Calculated with PBE+D3 in SIESTA, the electron affinity, layer spacing, mean nearest-neighbour distance and ionisation energy of 6 sheets that contain bismuth are set out below.

```
crystal                          form  electron affinity (eV)  layer spacing (Å)  mean nearest-neighbour distance (Å)  ionisation energy (eV)
LaBiS2O                      2 layers                    4.62             14.024                                2.544                     5.3
CdBiClO2                     2 layers                    3.77              6.080                                2.278                     6.8
Bi2Te2Se      turned 180°, Te over Te                    4.52             11.203                                3.085                     5.3
Bi2Sb2Te3Se3                 2 layers                    4.69              9.869                                2.942                     5.1
BiSbTe3                      2 layers                    4.47             10.183                                3.099                     5.0
Bi2S3           turned 180°, S over S                    5.45             10.210                                2.815                     6.4
```

The values of ionisation energy span the interval between BiSbTe3, with 5.0 eV, and CdBiClO2, with 6.8 eV. Where the mean nearest-neighbour distance is larger, the ionisation energy is generally lower. The tendency does not hold for Bi2Te2Se and Bi2Sb2Te3Se3. Here the crystal with the larger mean nearest-neighbour distance, Bi2Te2Se (3.085 Å against 2.942 Å), has the higher ionisation energy (5.3 eV against 5.1 eV).